**Computed density and volume per atom for a set of crystals of three elements**

Table 1 gives calculated values of density and volume per atom for 7 crystals of three elements. The calculations used RPBE+D3(BJ) and were run in VASP. Unlike the other columns, the mean atomic mass comes from the formula alone.

```
crystal                    mean atomic mass (u)  density (g/cm³)  volume per atom (Å³)
LiAlH4 (P4/mmm)                             6.3             1.18                   8.9
BPO4 (I-4)                                 17.6             2.87                  10.2
BaTiO3 (cubic perovskite)                  46.6             6.67                  11.6
KTaO3 (cubic perovskite)                   53.6             7.41                  12.0
BaZrO3 (cubic perovskite)                  55.3             6.78                  13.5
BiClO (P4/nmm)                             86.8             8.84                  16.3
ZrBrN (Pmmn)                               61.7             5.36                  19.1
```

BiClO shows the highest density in the table, with 8.84 g/cm³. LiAlH4 lies at the other end, with 1.18 g/cm³. Crystals with a higher density tend to have a higher mean atomic mass. A counterexample is found in KTaO3 and ZrBrN. With 7.41 g/cm³ against 5.36 g/cm³, KTaO3 has the higher density. With 53.6 u against 61.7 u, its mean atomic mass is still lower than that of ZrBrN. Density equals mean atomic mass divided by volume per atom. For ZrBrN the volume per atom is 19.1 Å³, compared with 12.0 Å³ for KTaO3. This larger volume outweighs the heavier atoms of ZrBrN. ZrBrN is therefore the less dense crystal.